### Computed formation energy and volume per atom of crystals of space group Cm that contain sulfur

Here 10 crystals of space group Cm that contain sulfur are listed with formation energy and volume per atom. These values were calculated in UPET 0.3.1 with PET-MAD-S 1.6+D3(BJ).

| crystal | formation energy (eV/atom) | volume per atom (Å³) |
|---|---|---|
| WMoS4 | −1.045 | 17.8 |
| HfPtSe2S2 | −1.016 | 22.0 |
| W2Mo2Se3S5 | −0.912 | 18.8 |
| Zn5PbSe3S3 | −0.814 | 22.9 |
| Cd5PbSe3S3 | −0.731 | 27.8 |
| MoTeS | −0.654 | 21.8 |
| WMoTe2S2 | −0.548 | 21.3 |
| Bi2Sb2Se3S3 | −0.399 | 26.4 |
| Hg5PbSe3S3 | −0.285 | 28.4 |
| Sb4Te3Se2S | −0.234 | 29.6 |

At −0.234 eV/atom, Sb4Te3Se2S has the highest formation energy in the table. At the other end stands WMoS4, with −1.045 eV/atom. In most pairs of crystals, the one with the larger volume per atom also has the higher formation energy.

One exception is Zn5PbSe3S3. Its volume per atom of 22.9 Å³ exceeds the 21.3 Å³ of WMoTe2S2. Its formation energy, −0.814 eV/atom, is nevertheless lower than the −0.548 eV/atom of WMoTe2S2. The volume per atom hardly separates HfPtSe2S2 (22.0 Å³) from MoTeS (21.8 Å³). The formation energy does, at −1.016 eV/atom against −0.654 eV/atom. Crystals that contain tellurium number 3. Their formation energy averages −0.479 eV/atom. The rest average −0.743 eV/atom.